Scope: 8 crystals that contain zinc. Quantities: density and volume per atom. Method: PBEsol, run in GPAW. The calculations do not address whether these crystals can all be made. Some have not been made.

```
crystal       structure  density (g/cm³)  volume per atom (Å³)
ZnNiO2               Cm             5.74                 11.29
Li4Zn4AsP3        P-43m             4.02                 15.72
MgZn               Amm2             4.13                 18.03
Li2ZnCl4         spinel             2.73                 19.20
ZnCu2SnSe2S2         P1             5.26                 21.04
NaZnSb           P4/nmm             4.91                 23.70
Zn4Te3Se          I-42m             5.70                 26.35
Zn2AlCuTe4        I-42m             5.56                 27.32
```

The density is highest for ZnNiO2, at 5.74 g/cm³, and lowest for Li2ZnCl4, at 2.73 g/cm³. In this table, the volume per atom and the density show no clear relation. Dividing the mean atomic mass in u by the volume per atom in Å³ and multiplying by 1.6605 yields the density in g/cm³.